In the following table I have gathered the electron affinity, band gap and ionisation energy of 8 films with (010) faces, which were obtained from MS2 calculations carried out in GPAW 26.7.0. For the structures, I used geometries that had been relaxed earlier with PBEsol.

```json
[
  {"crystal": "Ge3SnTe4(010)", "crystal structure": "Cm", "film": "4.2 Å", "electron affinity (eV)": 4.032, "band gap (eV)": 0.38, "ionisation energy (eV)": 4.4},
  {"crystal": "Ga3InP4(010)", "crystal structure": "Cm", "film": "9.8 Å", "electron affinity (eV)": 4.328, "band gap (eV)": 1.19, "ionisation energy (eV)": 5.5},
  {"crystal": "AlGaAsP(010)", "crystal structure": "Pmc2_1", "film": "20.4 Å", "electron affinity (eV)": 4.094, "band gap (eV)": 1.32, "ionisation energy (eV)": 5.4},
  {"crystal": "GaAlAs2(010)", "crystal structure": "Pmc2_1", "film": "20.8 Å", "electron affinity (eV)": 3.803, "band gap (eV)": 1.47, "ionisation energy (eV)": 5.3},
  {"crystal": "CsRbSiI5Br(010)", "crystal structure": "Imm2", "film": "4.0 Å", "electron affinity (eV)": 4.218, "band gap (eV)": 1.49, "ionisation energy (eV)": 5.7},
  {"crystal": "ZnGeN2(010)", "crystal structure": "Pna2_1", "film": "9.6 Å", "electron affinity (eV)": 4.310, "band gap (eV)": 1.77, "ionisation energy (eV)": 6.1},
  {"crystal": "GaIn3As2P2(010)", "crystal structure": "Cm", "film": "4.2 Å", "electron affinity (eV)": 3.630, "band gap (eV)": 1.79, "ionisation energy (eV)": 5.4},
  {"crystal": "RbBSe3(010)", "crystal structure": "P2_1/c", "film": "18.4 Å", "electron affinity (eV)": 1.860, "band gap (eV)": 2.13, "ionisation energy (eV)": 4.0}
]
```

At 6.1 eV, the ionisation energy of ZnGeN2(010) is the highest in the table, whereas RbBSe3(010) has the lowest ionisation energy, with 4.0 eV. Crystals with a larger electron affinity tend to have a higher ionisation energy as well, although this is a general tendency and not a strict rule. Ge3SnTe4(010) does not follow this trend, however: its electron affinity is larger than that of GaIn3As2P2(010) (4.032 eV against 3.630 eV), yet its ionisation energy, 4.4 eV, is lower than the 5.4 eV of GaIn3As2P2(010).